Calculated mean nearest-neighbour distance and band gap for crystals that contain zinc

We calculated the mean nearest-neighbour distance and band gap of 9 crystals that contain zinc with r2SCAN. The runs were done in the unnamed plane-wave code. The table below collects the results.

| crystal | mean nearest-neighbour distance (Å) | band gap (eV) |
|---|---|---|
| MgZnSnO3 (P3m1) | 2.032 | 1.314 |
| ZnCu2SiS4 (I-4) | 2.209 | 2.062 |
| Zn5HgSe2S4 (P3m1) | 2.364 | 1.316 |
| MgZnCd2TeS3 (Pm) | 2.454 | 1.636 |
| Zn3In3As2PTe3 (Cm) | 2.504 | 0.722 |
| Ca2Zn5Ni5 (P-3m1) | 2.532 | 0.000 |
| Zn6Se5S (C2/m) | 2.589 | 0.000 |
| MgZn3Se4 (R-3m) | 2.669 | 0.000 |
| ThLaZn4 (Pmma) | 2.810 | 0.000 |

We observe an inverse trend between the mean nearest-neighbour distance and the band gap. Exceptions may occur. MgZnCd2TeS3 and MgZnSnO3 run against this trend. MgZnCd2TeS3 has the larger mean nearest-neighbour distance (2.454 Å against 2.032 Å). Yet its band gap is larger (1.636 eV against 1.314 eV).